Substitution energy, distance to the site's neighbours and maximum gap near the Fermi level in point defects in crystals that contain barium

Below are 9 point defects in crystals that contain barium. For each, the substitution energy, distance to the site's neighbours and maximum gap near the Fermi level are given. The values come from PBE calculations in Quantum ESPRESSO.

\begin{tabular}{lrrrrr}
\hline
crystal & crystal structure & defect & substitution energy (eV) & mean distance to neighbours (Å) & max. gap near the Fermi level (eV) \\
\hline
BaF2 & fluorite & K-doped, cell of 24 atoms & 6.45 & 2.8135 & 6.709 \\
Ba3SrNb2O9 & P-3m1 & Ta-doped, cell of 30 atoms & -0.61 & 1.9184 & 3.038 \\
Ba2SrTi3O9 & P4mm & Zr-doped, cell of 30 atoms & -0.86 & 2.0916 & 2.411 \\
Ba3HfTi2O9 & Pmm2 & Cl-doped, cell of 30 atoms & 3.81 & 2.5433 & 2.363 \\
BaO2 & I4/mmm & Sr-doped, cell of 24 atoms & 0.10 & 2.7173 & 2.322 \\
BaTiO3 & Amm2 & F-doped, cell of 30 atoms & -0.33 & 2.1677 & 2.054 \\
BaCaTi2O6 & Pmm2 & Sr-doped, cell of 40 atoms & -0.12 & 2.6127 & 2.048 \\
BaSrTi2O6 & P4mm & F-doped, cell of 40 atoms & -0.58 & 2.1283 & 1.907 \\
BaSr2Ti3O9 & P-3m1 & Cl-doped, cell of 30 atoms & 3.05 & 2.4419 & 1.733 \\
\hline
\end{tabular}

The substitution energy and the distance to the site's neighbours tend to rise together. A higher substitution energy usually comes with a larger distance to the site's neighbours. Compare Cl-doped Ba3HfTi2O9 and Sr-doped BaO2. The substitution energy of Cl-doped Ba3HfTi2O9 is higher: 3.81 eV against 0.10 eV. But its distance to the site's neighbours is smaller: 2.5433 Å against 2.7173 Å.

We treat neutral defects only. The reference for exchanged atoms is the pure elements.